# Calculated net spin moment per atom and Fermi velocity for crystals that contain palladium

Here are 6 crystals that contain palladium with their net spin moment per atom and Fermi velocity. The values were calculated with WC, using FLEUR. For the crystal structures, a relaxation with another method, PBEsol, was done first.

```
crystal             net moment per atom (μB)  mean Fermi velocity (×10⁵ m/s)
Ni3Pd (Cu3Au type)                      0.60                           2.639
MnPd2Ge (Heusler)                       1.01                           5.568
FeCoPd (I4mm)                           1.58                           3.201
Fe2PdPt (Pmmm)                          1.61                           4.532
Fe3Pd (Cu3Au type)                      2.07                           3.155
MnFeCoPd (P4mm)                         2.11                           2.912
```

In this table the Fermi velocity and the net spin moment per atom show no clear relation to each other. The net spin moment per atom ranges from 0.60 μB for Ni3Pd up to 2.11 μB for MnFeCoPd.